Crystals of three elements: band gap and effective hole mass

For each of 17 crystals of three elements, band gap and effective hole mass are given. These were obtained with GLLB-SC, run in GPAW. Prior to these calculations, all structures had been relaxed with PBEsol.

\begin{tabular}{lrrr}
\hline
crystal & structure & band gap (eV) & hole mass (mₑ) \\
\hline
NaBiS2 & I4\_1/amd & 1.65 & 0.16 \\
NbAsO4 & Pna2\_1 & 4.77 & 2.64 \\
Li9P2N & R-3m & 2.63 & 1.07 \\
Mg4H5F3 & Imm2 & 8.26 & 1.64 \\
ZnSiP2 & I-42d & 2.20 & 0.30 \\
Ca4Sb2O & I4/mmm & 2.09 & 0.33 \\
KYS2 & R-3m & 4.42 & 0.67 \\
Sr3PbSe4 & Pm-3m & 2.20 & 0.18 \\
Sr3ReH7 & P6\_3/mmc & 2.48 & 2.63 \\
Al2GaAs3 & I-4m2 & 2.19 & 0.23 \\
CdCO3 & R-3c & 5.25 & 1.65 \\
ZnPbS2 & P-4m2 & 1.45 & 0.64 \\
ScAuO2 & P6\_3/mmc & 3.17 & 0.75 \\
Na3SbS3 & R3c & 4.21 & 1.24 \\
B4AsP3 & I-42m & 1.75 & 0.26 \\
YTaO4 & P2\_1 & 5.50 & 2.24 \\
GeSeS & C2 & 2.94 & 0.62 \\
\hline
\end{tabular}

Where the effective hole mass is larger, the band gap is usually larger as well. Against this trend, the band gap of ZnPbS2 (1.45 eV) is smaller than that of Sr3PbSe4 (2.20 eV), even though the effective hole mass of ZnPbS2 (0.64 mₑ) is larger than that of Sr3PbSe4 (0.18 mₑ). A further exception is found for Sr3ReH7 and KYS2: Sr3ReH7 has the larger effective hole mass (2.63 mₑ against 0.67 mₑ), yet its band gap is smaller than that of KYS2 (2.48 eV against 4.42 eV).